**Table of density and mean nearest-neighbour distance for crystals of space group P4/mmm**

r2SCAN calculations in VASP give the density and mean nearest-neighbour distance shown below for 12 crystals of space group P4/mmm.

| crystal | density (g/cm³) | mean nearest-neighbour distance (Å) |
|---|---|---|
| Ga5InN6 | 7.5 | 2.075 |
| SrPdO2 | 6.6 | 2.188 |
| ZrSnPb2O6 | 8.6 | 2.214 |
| Sr3Hf2NbO9 | 6.9 | 2.215 |
| CoNi3Si8 | 5.0 | 2.301 |
| CdPtS2 | 8.6 | 2.606 |
| CsMg4P3 | 2.7 | 2.714 |
| TiNbAl6 | 4.0 | 2.786 |
| NbZnAu6 | 16.0 | 2.814 |
| CsCd4As3 | 6.0 | 2.880 |
| Cd2TeSe | 7.0 | 2.952 |
| SnPb3Se4 | 7.6 | 3.051 |

The mean nearest-neighbour distance and the density show no clear relation in this table. SnPb3Se4 shows the largest mean nearest-neighbour distance here (3.051 Å), while Ga5InN6 shows the smallest (2.075 Å). TiNbAl6 and NbZnAu6 have nearly the same mean nearest-neighbour distance (2.786 Å, 2.814 Å) but clearly different densities (4.0 g/cm³, 16.0 g/cm³).